## Calculated volume per atom and density of crystals of two elements

We calculated the volume per atom and density of 12 crystals of two elements. The calculations used rSCAN and were run in VASP.

| crystal | structure | volume per atom (Å³) | density (g/cm³) |
|---|---|---|---|
| BN | zinc blende | 5.9 | 3.519 |
| CrN | NiAs type | 8.0 | 6.836 |
| Al2O3 | R-3 | 8.9 | 3.822 |
| MoN | WC type | 10.1 | 9.064 |
| GeO2 | P3_121 | 13.5 | 4.285 |
| CaC2 | I4/mmm | 15.9 | 2.234 |
| NbAs | I4_1md | 17.7 | 7.881 |
| Nb3Au | Pm-3n | 17.9 | 11.011 |
| SnS2 | Fd-3m | 23.6 | 4.294 |
| KCl | CsCl type | 26.6 | 2.330 |
| TiSn | P6_3/mmc | 26.9 | 5.133 |
| SnTe2 | Fd-3m | 33.7 | 6.132 |

The data give no clear trend between the volume per atom and the density. Divide the mean atomic mass by the volume per atom to get the density. If mass is in u and volume in Å³, a factor of 1.6605 gives g/cm³.